**Density and volume per atom of crystals that contain oxygen**

Each row gives density and volume per atom for one of 20 crystals that contain oxygen. The numbers were calculated with HSE06, using VASP.

```
crystal     structure  density (g/cm³)  volume per atom (Å³)
TiO2         P6_3/mmc            1.843                  24.0
TiSiO4            I-4            1.907                  20.3
Ca6SiGeO2      P4/mmm            2.955                  21.0
Rb2Li2Br2O     I4/mmm            3.477                  24.6
Mg2GeO4         I-42d            3.627                  12.1
MgVSbO6            Cm            4.620                  11.7
V2GaInO8          P-1            5.274                  10.9
MgZnO2         P4/mmm            5.278                   9.6
AlAgO2          I-42d            5.434                  12.7
AlGa3O6            R3            5.893                   9.4
Ba2ZrTiO6       Fm-3m            6.227                  13.6
NbInO4           P2/c            6.253                  12.0
CdTiO3         I4/mcm            6.269                  11.0
ZnCdO2          P-6m2            6.347                  13.7
TaNbGa2O8          P2            7.069                  10.6
Ba2HfTiO6       Fm-3m            7.386                  13.4
CdPbO3            R-3            8.717                  14.0
TaAgO3           R-3c            9.205                  12.2
SnPbO3         I4/mcm            9.239                  13.4
PbO2           rutile            9.539                  13.9
```

We see no clear pattern between volume per atom and density in this set. We compute density from two numbers: the mean atomic mass and the volume per atom. Divide the first by the second. For mass in u and volume in Å³, the factor 1.6605 converts the result to g/cm³. PbO2 has the highest density here (9.539 g/cm³). TiO2 has the lowest (1.843 g/cm³). These results say nothing about whether each crystal can actually be made. Some are known only from calculations.